### Transverse speed of sound and volume per atom of crystals that contain cadmium

Below are transverse speed of sound and volume per atom for 16 crystals that contain cadmium. Every value is a calculated result. The calculations used PET-MAD-S 1.6 and were run in UPET 0.3.1.

```
crystal       structure  transverse speed of sound (km/s)  volume per atom (Å³)
La3CdHg2          P-3m1                               1.1                29.818
Sr2CdPt             R3m                               1.5                36.394
MgCd4S5             I-4                               1.9                24.769
Mg2ZnCdS4         I-42m                               2.6                22.448
Mg4CdSe5            R3m                               2.2                26.866
Cd2HgTeS2          P3m1                               1.6                28.657
Cd2SiGeO6            R3                               3.2                10.819
Ga4CdSb4Se          R3m                               2.2                28.923
Cd2Ge2AsP3           C2                               2.6                23.141
MgCdHgS3           P3m1                               1.8                24.743
V2Cd2O7            C2/m                               2.5                14.049
Cd2Hg6Te6SeS        R3m                               1.3                33.424
Mg3Cd5SeS7          R3m                               2.0                24.776
CdAuSn2           P-3m1                               1.3                25.119
Mg2CdTe2Se         P3m1                               1.8                31.642
BeCdTeSe           P3m1                               2.1                25.691
```

For Sr2CdPt, the volume per atom is 36.394 Å³. No other crystal in the table reaches this value. At the other end, Cd2SiGeO6 has the smallest volume per atom, 10.819 Å³. In this table, a larger volume per atom tends to go with a lower transverse speed of sound. The tendency has exceptions. Mg4CdSe5 and MgCdHgS3 are an example of an exception. Although the volume per atom of Mg4CdSe5 is larger, at 26.866 Å³ against 24.743 Å³, its transverse speed of sound is higher, at 2.2 km/s against 1.8 km/s.